# The elastic constant C12 and mean nearest-neighbour distance of crystals that contain ruthenium

The table covers 8 crystals that contain ruthenium. Its columns give the elastic constant C12 and mean nearest-neighbour distance. Every value comes from a calculation with SevenNet-l3i5 in SevenNet.

| crystal | structure | C12 (GPa) | mean nearest-neighbour distance (Å) |
|---|---|---|---|
| CuRu3 | P4/mmm | 217.1 | 2.66 |
| GdNiRuSi2 | I-4m2 | 99.3 | 2.51 |
| Co3RuSi3Ge | R3 | 131.6 | 2.33 |
| ScNbFeRu | P4mm | 141.4 | 2.68 |
| RuW7 | Im-3m | 275.3 | 2.75 |
| TaCo2Ru | P4/mmm | 251.8 | 2.65 |
| CdNi2Ru | Heusler | 164.3 | 2.62 |
| CoRu2Si6 | P-3m1 | 133.9 | 2.36 |

RuW7 has the highest elastic constant C12 in the table, at 275.3 GPa. GdNiRuSi2 has the lowest, at 99.3 GPa. In most pairs of crystals, the one with the higher elastic constant C12 also has the larger mean nearest-neighbour distance.

TaCo2Ru and ScNbFeRu break the tendency. With 251.8 GPa, the elastic constant C12 of TaCo2Ru is higher than the 141.4 GPa of ScNbFeRu. Its mean nearest-neighbour distance, 2.65 Å, is smaller than the 2.68 Å of ScNbFeRu. The mean elastic constant C12 is 121.6 GPa for the 3 crystals that contain silicon. It is 210.0 GPa for the remaining ones.